Table of gap between filled and empty levels, defect formation energy and outward shift of the neighbours for point defects in crystals that contain aluminium

The calculations covered 9 point defects in crystals that contain aluminium. They were done in VASP with r2SCAN. The table records the gap between filled and empty levels, defect formation energy and outward shift of the neighbours for each.

```
crystal      crystal structure                                              defect  gap between filled and empty levels (eV)  defect formation energy (eV)  mean outward shift of neighbours (Å)
AlGa5Sb6                  C222          Ga vacancy (site 3 of 3), cell of 23 atoms                                     0.000                           2.5                                 -0.21
LaAlSi                  I4_1md                 Si-on-Al antisite, cell of 30 atoms                                     0.000                           0.3                                 -0.03
Y3Sc2AlN6                 P3m1           N vacancy (site 5 of 6), cell of 35 atoms                                     0.000                           3.9                                  0.09
Al4SbAsP2                  R3m   As-on-Al antisite (next to 4 P), cell of 32 atoms                                     0.206                           2.7                                  0.11
AlP                       Pa-3                        Al vacancy, cell of 31 atoms                                     0.000                           4.2                                  0.13
Al2In4SbAs5                 Cm  In-on-Al antisite (next to 4 As), cell of 36 atoms                                     0.570                           0.4                                  0.14
Al4Sb3As                 I-42m                 Sb-on-As antisite, cell of 32 atoms                                     1.364                           0.7                                  0.15
Mg2Al3GaO8                  Cm          Mg vacancy (site 2 of 2), cell of 27 atoms                                     0.310                           9.0                                  0.15
Al5SbAs2P2                Imm2  Sb-on-Al antisite (next to 4 As), cell of 30 atoms                                     0.154                           3.0                                  0.29
```

The mean gap between filled and empty levels was 0.574 eV for the 4 crystals that contain arsenic. It was 0.062 eV for all other crystals. We saw a tendency in the table. Where the outward shift of the neighbours was larger, the gap between filled and empty levels was mostly larger too. An exception appeared with the Sb-on-Al antisite in Al5SbAs2P2. Its outward shift of the neighbours of 0.29 Å exceeded the 0.14 Å of the In-on-Al antisite in Al2In4SbAs5. Its gap between filled and empty levels of 0.154 eV was nonetheless smaller than that of the In-on-Al antisite in Al2In4SbAs5, which was 0.570 eV. The defects carried no charge. Their energies assumed atoms were exchanged with the pure elements.